We calculated the density of states near the Fermi level and mean nearest-neighbour distance of 15 crystals of space group P-6m2 with r2SCAN in the unnamed code and give the results in the table. The mean atomic mass is not a calculated result. It follows directly from the formula.

| crystal | mean atomic mass (u) | DOS within 0.2 eV of the Fermi level (states/eV per atom) | mean nearest-neighbour distance (Å) |
|---|---|---|---|
| Zr2CN | 52 | 0.22 | 2.297 |
| Ti2W3N5 | 72 | 0.28 | 2.149 |
| InAg6Sn | 110 | 0.29 | 2.942 |
| ZrTi3N4 | 36 | 0.33 | 2.155 |
| GeSnPb2 | 151 | 0.39 | 2.781 |
| Ti4AlSiN2 | 34 | 0.44 | 2.242 |
| CrMo3N4 | 49 | 0.50 | 2.105 |
| Cu2TeSe | 83 | 0.57 | 2.632 |
| ScIn3C3 | 61 | 0.65 | 2.167 |
| PtRu3 | 125 | 0.78 | 2.626 |
| Cu6RhIr | 85 | 0.83 | 2.565 |
| PtRu9 | 110 | 0.84 | 2.627 |
| TiPdRu2Si2 | 69 | 0.86 | 2.502 |
| Cr3Co3Ir2 | 90 | 1.02 | 2.486 |
| LiY6Ag | 81 | 1.26 | 3.340 |

On the whole, the mean nearest-neighbour distance rises with the mean atomic mass: where the mean atomic mass is higher, the mean nearest-neighbour distance tends to be larger too. This does not hold for PtRu3 against LiY6Ag. With 125 u its mean atomic mass is higher than the 81 u of LiY6Ag, but its mean nearest-neighbour distance is smaller: 2.626 Å compared with 3.340 Å. No crystal here has a mean nearest-neighbour distance above that of LiY6Ag, which is 3.340 Å, and none has one below that of CrMo3N4, which is 2.105 Å.